# Worked example: density of states near the Fermi level, degree of spin polarisation near the Fermi level and net spin moment per atom of crystals of three elements

All the values in the table below come from calculations, not measurements: LDA in PySCF 2.15.1 was used to work out the density of states near the Fermi level, degree of spin polarisation near the Fermi level and net spin moment per atom of 11 crystals of three elements. The crystal structures used here had already been relaxed with PBEsol, which is a different method.

\begin{tabular}{lrrrr}
\hline
crystal & structure & DOS within 0.2 eV of the Fermi level (states/eV per atom) & degree of spin polarisation (\%) & net moment per atom (μB) \\
\hline
Sm2TeS2 & P-3m1 & 1.7 & 74.8 & 2.07 \\
MnFePt2 & Pmmm & 1.0 & 20.6 & 1.79 \\
ErNiBi & half-Heusler & 5.8 & 96.9 & 0.96 \\
EuPdSb & P6\_3/mmc & 1.1 & 18.4 & 2.26 \\
MnGaCo2 & Heusler & 0.6 & 62.3 & 1.04 \\
FeCoPt2 & Pmmm & 1.0 & 59.8 & 1.40 \\
MnCo2Ge & Heusler & 0.3 & 92.7 & 1.25 \\
EuAuSb & P6\_3/mmc & 0.1 & 67.0 & 2.33 \\
MnAlGe & P4/nmm & 0.6 & 30.4 & 0.63 \\
SmRuSi & P4/nmm & 2.5 & 87.3 & 2.07 \\
MnCo2Si & Heusler & 0.3 & 98.2 & 1.25 \\
\hline
\end{tabular}

Of the crystals in the table, EuAuSb has the largest net spin moment per atom, at 2.33 μB, and MnAlGe has the smallest, at 0.63 μB. There is no clear link between the net spin moment per atom and the degree of spin polarisation near the Fermi level among these crystals.